Values of shortest interatomic distance and density for 13 crystals of two elements are given below. They were calculated with the unnamed plane-wave code at the PBE level. Mean atomic mass comes from the chemical formula, not from the calculations.

\begin{tabular}{lrrrr}
\hline
crystal & structure & mean atomic mass (u) & shortest distance (Å) & density (g/cm³) \\
\hline
Tl2Te & antifluorite & 179 & 3.44 & 7.13 \\
KBr & rock salt & 60 & 3.35 & 2.62 \\
PbSe & rock salt & 143 & 3.11 & 7.91 \\
YSi & rock salt & 58 & 2.91 & 3.95 \\
WTe2 & Fm-3m & 146 & 2.88 & 9.87 \\
HfGe2 & fluorite & 108 & 2.79 & 8.01 \\
WTe2 & P4\_2/mnm & 146 & 2.70 & 8.96 \\
MnCl3 & ReO3 type & 40 & 2.37 & 2.50 \\
ZnS & wurtzite & 49 & 2.36 & 4.01 \\
CoSi2 & Fm-3m & 38 & 2.32 & 4.96 \\
Si3P4 & I-43d & 30 & 2.28 & 2.62 \\
BAs & zinc blende & 43 & 2.08 & 5.12 \\
BP & zinc blende & 21 & 1.97 & 2.95 \\
\hline
\end{tabular}

For Tl2Te the shortest interatomic distance is 3.44 Å, the largest value here. For BP it is 1.97 Å, the smallest value. The mean atomic mass and the shortest interatomic distance tend to increase together in this table. The tendency does not hold for WTe2 (P4_2/mnm) and KBr. Here WTe2 (P4_2/mnm) has the higher mean atomic mass, 146 u against 60 u, but a smaller shortest interatomic distance, 2.70 Å against 3.35 Å. Splitting the table, the 3 crystals that contain tellurium average 3.01 Å in shortest interatomic distance. The others average 2.55 Å.